Calculated band gap, effective electron mass and mean nearest-neighbour distance of sheets that contain platinum

Below are the band gap, effective electron mass and mean nearest-neighbour distance of 9 sheets that contain platinum. These were computed, not measured. We used r2SCAN+D3(BJ) as run in VASP 6.6.1.

| crystal | form | band gap (eV) | electron mass (mₑ) | mean nearest-neighbour distance (Å) |
|---|---|---|---|---|
| PtSn2S6 | single layer | 1.74 | 0.751 | 2.4631 |
| HfPtSe2S2 | single layer | 0.82 | 0.396 | 2.4701 |
| Zr2PtSnS8 | single layer | 1.22 | 0.413 | 2.4702 |
| PtSnSe2S2 | 2 layers | 1.33 | 0.555 | 2.4653 |
| Pt2Sn2SeS7 | single layer | 1.86 | 0.609 | 2.4513 |
| PtSnS4 | single layer | 1.45 | 0.498 | 2.4228 |
| TiPt2Se4S2 | single layer | 0.82 | 0.868 | 2.4365 |
| PtO2 | single layer | 2.03 | 1.411 | 2.0349 |
| HfPt2S6 | single layer | 1.79 | 1.076 | 2.4159 |

We saw a tendency in the table. Where the mean nearest-neighbour distance was larger, the effective electron mass was mostly smaller. PtSn2S6 went against this. Its mean nearest-neighbour distance was larger than that of PtSnS4 (2.4631 Å against 2.4228 Å). Yet its effective electron mass was larger: 0.751 mₑ against 0.498 mₑ. PtO2 had the largest effective electron mass in the table, 1.411 mₑ. HfPtSe2S2 had the smallest, 0.396 mₑ.